# Energy above the bulk, electron affinity, band gap and ionisation energy for a set of sheets that contain hydrogen

The table lists the energy above the bulk, electron affinity, band gap and ionisation energy of 6 sheets that contain hydrogen, calculated with PBE+D3(BJ) in the unnamed code.

| crystal | form | energy above the bulk (J/m²) | electron affinity (eV) | band gap (eV) | ionisation energy (eV) |
|---|---|---|---|---|---|
| MgZnH4O4 | 2 layers | 0.604 | 1.275 | 2.56 | 3.84 |
| ZnH2O2 | 3 layers | 0.597 | 1.505 | 2.35 | 3.85 |
| LiHO | 5 layers | 0.476 | 1.038 | 3.87 | 4.91 |
| AlHO2 | 2 layers | 1.082 | 1.287 | 4.45 | 5.74 |
| CaHBr | 2 layers | 0.327 | 2.701 | 4.17 | 6.87 |
| MgAl2H8 | 3 layers | 0.386 | 3.232 | 4.51 | 7.74 |

As a tendency, the ionisation energy is higher where the electron affinity is larger. Compare MgZnH4O4 and LiHO: MgZnH4O4 has the larger electron affinity (1.275 eV, 1.038 eV), but the lower ionisation energy (3.84 eV, 4.91 eV).